Point defects in crystals that contain chlorine, calculated outward shift of the neighbours and gap between filled and empty levels

Given below: outward shift of the neighbours and gap between filled and empty levels of 7 point defects in crystals that contain chlorine. All values were calculated with r2SCAN, using VASP 6.6.1.

| crystal | crystal structure | defect | mean outward shift of neighbours (Å) | gap between filled and empty levels (eV) |
|---|---|---|---|---|
| KNa4Cl5 | R-3m | Cl vacancy (site 1 of 3), cell of 29 atoms | -0.005 | 0.476 |
| Na6BrClO2 | Fm-3m | Br vacancy, cell of 39 atoms | 0.006 | 0.138 |
| BaCl2 | Pnma | Cl vacancy (3-fold site), cell of 23 atoms | 0.010 | 0.756 |
| Li6BrClO2 | P4/mmm | Br-on-Cl antisite, cell of 40 atoms | 0.024 | 5.188 |
| RbNiCl3 | P6_3/mmc | Cl vacancy, cell of 29 atoms | 0.056 | 0.536 |
| Mg4AsBr3Cl2 | P-62m | Mg vacancy (next to 2 As and 3 Br), cell of 29 atoms | 0.086 | 1.481 |
| KCl | rock salt | K vacancy, cell of 31 atoms | 0.109 | 0.000 |

Outward shift of the neighbours: maximum 0.109 Å (the K vacancy in KCl), minimum -0.005 Å (the Cl vacancy in KNa4Cl5). In this table, outward shift of the neighbours and gap between filled and empty levels show no clear relation.